Computed effective hole mass, density, band gap and mean nearest-neighbour distance of crystals of space group P1

Gathered in the table are 9 crystals of space group P1, together with their effective hole mass, density, band gap and mean nearest-neighbour distance as calculated with the unnamed plane-wave code using PBEsol. It is well known that PBEsol tends to give band gaps smaller than those measured. Calculations of this kind do not show whether all of these crystals can be made, and some of them exist only on paper.

```
crystal         hole mass (mₑ)  density (g/cm³)  band gap (eV)  mean nearest-neighbour distance (Å)
Sc2AlGa4InO12              5.1            5.107           2.66                               1.8793
Ta3NbO10                   3.9            7.883           2.98                               1.8852
ZrHf2Si3O12                2.5            4.303           4.73                               1.7138
TaNbO5                     2.0            6.594           2.74                               1.9258
Al3GaIn2N6                 0.5            5.331           1.96                               1.9407
ZrHf3S8                    0.3            6.361           0.90                               2.5071
Zn4Cd8Te4Se5S3             0.2            5.532           0.62                               2.5157
Al2Ga4As3P3                0.2            4.198           1.29                               2.3832
Si8Ge3Sn                   0.2            3.585           0.36                               2.3775
```

In most of these crystals a larger effective hole mass is matched by a smaller mean nearest-neighbour distance, although this holds as a tendency rather than a rule. One pair that goes against it is ZrHf3S8 and Si8Ge3Sn. Although ZrHf3S8 has the larger effective hole mass, 0.3 mₑ compared with 0.2 mₑ, its mean nearest-neighbour distance of 2.5071 Å is larger than the 2.3775 Å of Si8Ge3Sn.